For 11 crystals that contain lithium, the following table gives the mean nearest-neighbour distances. These values come from calculations with rigid-ion Morse, carried out in LAMMPS. The mean atomic mass given in the table is not a result of the calculations but follows directly from the chemical formula.

```
crystal                mean nearest-neighbour distance (Å)  mean atomic mass (u)
Li4SiO4 (P-1)                                       1.7734                 13.32
Li6ZnO4 (P4_2/nmc)                                  1.9667                 15.55
Ca2Li2Mg2O5 (P-3m1)                                 2.1560                 20.24
Li4ZrTiO6 (C2)                                      1.9992                 21.90
LiCrO2 (C2/m)                                       2.0331                 22.73
Li4SnO4 (Cmcm)                                      1.9555                 23.39
Li4CrFe3O8 (P2/m)                                   2.0207                 23.46
LiFeO2 (I4_1/amd)                                   1.9929                 23.70
Li4Zr2SiGeO10 (P-4m2)                               1.8556                 26.16
Li2ZnGe2O6 (P2)                                     1.7758                 29.14
LiScZn2O4 (P4/mmm)                                  2.0533                 30.83
```

The mean nearest-neighbour distance ranges from 1.7734 Å for Li4SiO4 up to 2.1560 Å for Ca2Li2Mg2O5, so these two crystals mark the smallest and the largest mean nearest-neighbour distance in the table. The mean nearest-neighbour distance does not appear to follow the mean atomic mass in any clear way for these crystals. It should be kept in mind that such calculations say nothing about whether every one of these crystals can be made. Some of them are known only on paper.